## Computed band gaps of crystals that contain iodine

Using the unnamed code with HSEsol, we calculated the band gaps of 10 crystals that contain iodine, and the results are collected in the table. All crystal structures had been relaxed with PBE before these calculations. The mean atomic mass needs no calculation beyond the formula itself.

```
crystal     structure  band gap (eV)  mean atomic mass (u)
Rb2HfI3Cl3       Fmm2           3.34                    93
Rb2HfI6         Fm-3m           3.04                   123
Cs2SnI6         Fm-3m           0.95                   127
Pr2Ni2I      P6_3/mmc           0.00                   105
Na3CuI4          R-3m           3.23                    80
Na3CuI4         P-43m           3.54                    80
Sc2Ni2I3N3      P-6m2           0.00                    63
CuAg3I4          R-3m           1.50                   112
TlPbI3           Cmcm           2.81                   158
CsCu2I3          Cmcm           3.33                   107
```

No clear relation between mean atomic mass and band gap appears in this table.